Calculated density and minimum direct gap for crystals that contain tin

This table covers 10 crystals that contain tin. It gives their density and minimum direct gap, calculated with PBEsol. The program was GPAW.

| crystal | structure | density (g/cm³) | minimum direct gap (eV) |
|---|---|---|---|
| ZrTiSn2O6 | I4mm | 5.85 | 2.240 |
| ZrPdSn | half-Heusler | 8.38 | 1.034 |
| HfSnN2F2 | P-4m2 | 8.56 | 1.680 |
| GeSnO4 | P-6m2 | 2.84 | 1.929 |
| Si3SnO8 | C2/m | 5.15 | 3.341 |
| Zr2HfSnO8 | C222 | 6.00 | 4.142 |
| Si5GeSn2 | P-42m | 3.95 | 0.260 |
| CaHfSnPbO6 | F-43m | 7.88 | 3.290 |
| Sc2SnPbO6 | R-3 | 6.06 | 3.340 |
| HfGe2SnO6 | P4/m | 7.13 | 1.834 |

- No consistent relation between the density and the minimum direct gap appears in this set.
- The largest minimum direct gap belongs to Zr2HfSnO8, at 4.142 eV. The smallest minimum direct gap belongs to Si5GeSn2, at 0.260 eV.
- Crystals that contain oxygen: 7 entries, mean minimum direct gap 2.874 eV. All others: mean minimum direct gap 0.991 eV.